### Density, shear modulus and mean nearest-neighbour distance for crystals that contain indium

The table lists density, shear modulus and mean nearest-neighbour distance for 12 crystals that contain indium, calculated with GFN1-xTB in tblite 0.8.0. The mean atomic mass is derived from the formula alone.

| crystal | density (g/cm³) | shear modulus (GPa) | mean atomic mass (u) | mean nearest-neighbour distance (Å) |
|---|---|---|---|---|
| In2AsP (Ama2) | 5.113 | 19 | 83.9 | 2.5900 |
| In4AsP2N (P-42m) | 5.216 | 20 | 76.3 | 2.4102 |
| In3AsP2 (Cmc2_1) | 4.927 | 21 | 80.2 | 2.5893 |
| AlGa3In2As3P3 (P1) | 4.618 | 29 | 65.3 | 2.4257 |
| Al2In3P5 (Imm2) | 3.789 | 30 | 55.3 | 2.4322 |
| ScAl6Ga3In2P12 (P1) | 3.172 | 30 | 42.4 | 2.3903 |
| Al2GaInAsP3 (Pmm2) | 3.712 | 31 | 50.8 | 2.4113 |
| AlGa3In2AsP5 (P1) | 4.138 | 33 | 58.0 | 2.4258 |
| AlGaInP3 (Imm2) | 3.640 | 33 | 50.7 | 2.4360 |
| AlGaInP3 (C222_1) | 3.641 | 34 | 50.7 | 2.4245 |
| AlGaInP3 (C222) | 3.641 | 34 | 50.7 | 2.4255 |
| TiIn3N4 (Pm-3m) | 7.745 | 103 | 56.0 | 2.2905 |

Crystals with a higher shear modulus mostly have a lower mean atomic mass. TiIn3N4 and ScAl6Ga3In2P12 break the pattern. The shear modulus of TiIn3N4 is higher (103 GPa against 30 GPa), but its mean atomic mass is higher (56.0 u against 42.4 u).